Maximum zone-centre phonon frequency without LO shift and volume per atom across crystals of space group C2/m

Here are 10 crystals of space group C2/m with their maximum zone-centre phonon frequency without LO shift and volume per atom. These values come from PBEsol calculations run in the unnamed code. Unlike the other columns, the mean atomic mass is simply worked out from the formula.

| crystal | max. phonon at Γ, no LO shift (cm⁻¹) | mean atomic mass (u) | volume per atom (Å³) |
|---|---|---|---|
| SiSn3O8 | 775.1 | 42.7 | 11.0 |
| AlInCu2O4 | 705.3 | 41.6 | 11.8 |
| Lu2O3 | 627.3 | 79.6 | 12.7 |
| Sc4In3N7 | 602.9 | 44.5 | 11.8 |
| Zr5HfN6 | 520.9 | 59.9 | 11.7 |
| Ti2FeSe2S2 | 359.6 | 53.4 | 15.6 |
| HfCu2Se3 | 246.5 | 90.4 | 20.1 |
| CdSn5S6 | 228.3 | 74.9 | 23.2 |
| Ta2Br | 186.9 | 147.3 | 18.6 |
| K2BiSbTe4 | 145.5 | 114.9 | 35.3 |

Looking down the columns, crystals with a higher maximum zone-centre phonon frequency without LO shift usually show a smaller volume per atom. For Lu2O3 and Zr5HfN6, the maximum zone-centre phonon frequency without LO shift is 627.3 cm⁻¹ and 520.9 cm⁻¹, and the volume per atom is 12.7 Å³ and 11.7 Å³. Here the crystal with the higher maximum zone-centre phonon frequency without LO shift has the larger volume per atom, against the tendency. Of all the entries, K2BiSbTe4 has the lowest maximum zone-centre phonon frequency without LO shift (145.5 cm⁻¹), while SiSn3O8 has the highest (775.1 cm⁻¹).